Calculations with PBE in VASP gave density of states near the Fermi level, Poisson's ratio and elastic constant C12 for 10 crystals of the CsCl type, as tabulated below.

| crystal | DOS within 0.2 eV of the Fermi level (states/eV per atom) | Poisson's ratio | C12 (GPa) |
|---|---|---|---|
| HfCu | 1.508 | 0.41 | 121.66 |
| CoGe | 0.597 | 0.39 | 122.54 |
| CaPd | 0.390 | 0.33 | 45.47 |
| ScGa | 0.470 | 0.32 | 70.17 |
| MnFe | 1.189 | 0.31 | 194.54 |
| CaY | 1.674 | 0.30 | 25.01 |
| MgTi | 0.876 | 0.30 | 66.26 |
| FeCo | 0.723 | 0.29 | 154.87 |
| ScCd | 1.073 | 0.29 | 57.95 |
| CaLi | 0.912 | 0.28 | 13.18 |

At the top of the density of states near the Fermi level range is CaY with 1.674 states/eV per atom. At the bottom is CaPd with 0.390 states/eV per atom. No clear link between Poisson's ratio and density of states near the Fermi level appears in these data.